Calculations with PBE+D3(BJ) in CP2K provide the gap between filled and empty levels and maximum atomic spin moment of the 14 point defects in crystals that contain oxygen gathered in the table below.

| crystal | crystal structure | defect | gap between filled and empty levels (eV) | max. spin moment of an atom (μB) |
|---|---|---|---|---|
| ZnI2O6 | P3 | I vacancy (site 2 of 2), cell of 26 atoms | 0.000 | 0.11 |
| K3BiO3 | P2_13 | Pb-doped, cell of 28 atoms | 0.576 | 0.24 |
| MgZn2O3 | P-3m1 | Zn vacancy, +3% biaxial strain in the (0001) plane, cell of 23 atoms | 0.000 | 0.31 |
| CaLi2GeSO3 | Cm | Sb-doped, cell of 32 atoms | 0.350 | 0.36 |
| NaNO3 | R-3c | 25% Ge | 0.000 | 0.37 |
| Na2CaOF2 | P4/mmm | K-doped, +1% biaxial strain in the (001) plane, cell of 24 atoms | 0.000 | 0.38 |
| In2CdO4 | spinel | Cd vacancy, cell of 27 atoms | 0.094 | 0.52 |
| In2Si2O7 | C2/m | 14.3% N | 0.717 | 0.85 |
| SbOF | Pnma | F vacancy, cell of 23 atoms | 0.754 | 0.86 |
| Sb2O5 | Cmcm | N-doped, cell of 42 atoms | 0.421 | 0.87 |
| SiO2 | rutile | 12.5% N, +1% biaxial strain in the (001) plane | 0.209 | 0.92 |
| LiHO | – | H vacancy, sheet, cell of 23 atoms | 1.158 | 0.95 |
| SiGeO4 | C222_1 | Si vacancy, cell of 23 atoms | 1.262 | 1.00 |
| Te6Br2O11 | Cmcm | O interstitial, cell of 39 atoms | 1.184 | 1.29 |

- Among these crystals the maximum atomic spin moment is largest for the O interstitial in Te6Br2O11, at 1.29 μB, and smallest for the I vacancy in ZnI2O6, at 0.11 μB.
- The maximum atomic spin moment and the gap between filled and empty levels tend to go together: where the maximum atomic spin moment is larger, the gap between filled and empty levels is mostly larger as well.
- The tendency does not hold everywhere. Compared with Pb-doped K3BiO3, K-doped Na2CaOF2 has the larger maximum atomic spin moment (0.38 μB against 0.24 μB) but a gap between filled and empty levels that is smaller, 0.000 eV against 0.576 eV.
- The 3 crystals that contain silicon have a mean maximum atomic spin moment of 0.92 μB, whereas the others average 0.57 μB.